The table below lists the longitudinal speed of sound, Debye temperature and density of 7 crystals that contain hafnium. All values were calculated with PET-OMat-S in UPET.

\begin{tabular}{lrrr}
\hline
crystal & longitudinal speed of sound (km/s) & elastic Debye temperature (K) & density (g/cm³) \\
\hline
Hf2TiCrN4 (P2/m) & 6.325 & 549.52 & 10.13 \\
HfTiSi2Ge2 (P2) & 5.639 & 440.36 & 7.32 \\
HfTiCr2N4 (P2/m) & 7.377 & 658.97 & 8.26 \\
Zr2HfTiN4 (P2/m) & 7.074 & 589.02 & 8.43 \\
ZrHf2CrC4 (C2/m) & 6.528 & 560.13 & 9.70 \\
Hf2Nb2PC2N (I4/mmm) & 6.449 & 512.58 & 9.63 \\
ZrHfNb2N4 (Cmmm) & 6.654 & 509.33 & 9.26 \\
\hline
\end{tabular}

Crystals with a higher Debye temperature generally have a higher longitudinal speed of sound as well, although the relation is not strict. One deviation concerns Hf2TiCrN4 and ZrHfNb2N4. The Debye temperature is higher for Hf2TiCrN4, at 549.52 K against 509.33 K, but the longitudinal speed of sound of Hf2TiCrN4, 6.325 km/s, is lower than that of ZrHfNb2N4, 6.654 km/s. The Debye temperature ranges from 440.36 K for HfTiSi2Ge2 to 658.97 K for HfTiCr2N4.